## Tungsten-doped crystals compared by substitution energy, change in volume per atom and density of states near the Fermi level

The table below lists the substitution energy, change in volume per atom and density of states near the Fermi level of 8 tungsten-doped crystals. I calculated all values with PBEsol in the unnamed code.

| crystal | crystal structure | defect | substitution energy (eV) | change in volume (%) | DOS within 0.4 eV of the Fermi level (states/eV per atom) |
|---|---|---|---|---|---|
| Zr3Hf2NbN6 | P3m1 | W-doped, cell of 48 atoms | 2.3 | -0.28 | 0.29 |
| Co | fcc | W-doped, cell of 27 atoms | 0.5 | 1.29 | 1.20 |
| Ta2NbN3 | P3 | W-doped, cell of 36 atoms | 1.8 | -0.26 | 0.16 |
| Cr23C6 | Fm-3m | W-doped, cell of 29 atoms | 1.0 | 1.53 | 0.84 |
| Zr2HfTiN4 | P2/m | W-doped, cell of 32 atoms | 3.5 | -1.26 | 0.35 |
| Hf2InN | P6_3/mmc | W-doped, cell of 32 atoms | 2.6 | -1.17 | 0.36 |
| V3Co | Pm-3n | W-doped, cell of 32 atoms | 0.4 | 0.87 | 1.08 |
| TaAl3 | I4/mmm | W-doped, cell of 36 atoms | 0.8 | -0.59 | 0.22 |

- I see a general tendency for the substitution energy to be lower when the change in volume per atom is larger. It is a tendency, not a law.
- The tendency does not hold for W-doped Ta2NbN3 compared with W-doped TaAl3. Although the change in volume per atom of W-doped Ta2NbN3 is larger (-0.26 % against -0.59 %), its substitution energy, 1.8 eV, is higher than the 0.8 eV of W-doped TaAl3.
- Of all the crystals in the table, W-doped Cr23C6 has the largest change in volume per atom, 1.53 %. The smallest change in volume per atom, -1.26 %, belongs to W-doped Zr2HfTiN4.
- If I separate the 4 crystals that contain nitrogen from the others, their mean change in volume per atom comes to -0.74 %, compared with 0.78 %.

All defects here are neutral, and I give their energies for atoms exchanged with the pure elements.